Listed are 17 crystals of four elements and their density and volume per atom. The calculations used PBE+D3(BJ) and were carried out in the unnamed plane-wave code. The mean atomic mass comes from the formula alone, not from the calculations.

```
crystal,density (g/cm³),volume per atom (Å³),mean atomic mass (u)
GeSnSe2S2 (P3m1),5.10,22.4,68.90
ZrTiN2Cl2 (Pmm2),3.64,18.1,39.67
Mo3TeSeS4 (Cm),6.07,18.9,69.18
AgBiPCl (Pmn2_1),6.87,23.2,95.82
Mo4Te3Se3S2 (P3m1),7.16,20.6,88.97
InCuCl2F2 (P4mm),4.67,17.0,47.88
TiSn2Se3S3 (P3m1),5.03,22.7,68.71
ZrTiSe2S2 (P-3m1),4.70,21.3,60.19
TiSn2SeS5 (P3m1),4.46,21.7,58.28
HgPbTeSe (R3m),7.22,35.3,153.59
BiSb3Te3Se3 (Pm),6.77,29.3,119.40
WMoSe3S (Pmn2_1),7.91,19.2,91.46
Zr3TiSe4S4 (P3m1),4.77,22.2,63.81
Ti2V2SeS7 (P3m1),4.00,17.4,41.75
LiNbNCl (P-6m2),4.89,12.7,37.33
Zr2Hg2P3Cl3 (C2/m),5.76,22.6,78.29
YPbPI2 (P-6m2),4.64,41.5,116.18
```

The density ranges from 3.64 g/cm³ for ZrTiN2Cl2 to 7.91 g/cm³ for WMoSe3S. As a rule here, the density is higher in crystals whose mean atomic mass is higher. Compare YPbPI2 with GeSnSe2S2. With 116.18 u against 68.90 u, YPbPI2 has the higher mean atomic mass. Its density, however, is lower, at 4.64 g/cm³ against 5.10 g/cm³. YPbPI2 has the heavier atoms, yet it is the less dense of the two. The reason is that its atoms take up more room: 41.5 Å³ per atom against 22.4 Å³ for GeSnSe2S2. The tendency also fails for TiSn2SeS5 and LiNbNCl. With 58.28 u against 37.33 u, TiSn2SeS5 has the higher mean atomic mass, but its density is lower: 4.46 g/cm³ compared with 4.89 g/cm³ for LiNbNCl. On average, the atoms of TiSn2SeS5 weigh more than those of LiNbNCl. It is still the less dense of the two, since each of its atoms occupies 21.7 Å³, while those of LiNbNCl occupy 12.7 Å³. The mean density is 7.05 g/cm³ for the 3 crystals that contain molybdenum and 5.18 g/cm³ for all others. These results say nothing about whether each crystal can actually be made. Some are known only from calculations.